### Films with (110) faces: ionisation energy and minimum direct gap

I calculated the ionisation energy and minimum direct gap of 9 films with (110) faces with LDA, running VASP, and set out the values in the table below.

| crystal | crystal structure | film | ionisation energy (eV) | minimum direct gap (eV) |
|---|---|---|---|---|
| KNaH2(110) | P4/mmm | 12.8 Å | 3.862 | 2.6 |
| InSb(110) | – | 9 Å, Sb at the surface | 4.742 | 0.8 |
| Na2S(110) | antifluorite | 11.3 Å | 4.802 | 2.3 |
| GaAs(110) | Pa-3 | 9.7 Å | 4.883 | 0.3 |
| CsCl(110) | CsCl type | 11.2 Å | 5.670 | 4.5 |
| BP(110) | zinc blende | 9.5 Å | 5.721 | 1.4 |
| MgO(110) | – | 8 Å, Mg at the surface | 5.735 | 3.1 |
| CdO(110) | zinc blende | 7.1 Å | 6.067 | 0.6 |
| Si2N2O(110) | – | 14 Å, N at the surface | 6.964 | 3.9 |

The minimum direct gap gives little indication of the ionisation energy here. The two do not appear to be related in any clear way. No crystal in the table exceeds CsCl(110) in minimum direct gap (4.5 eV), and none falls below GaAs(110) (0.3 eV).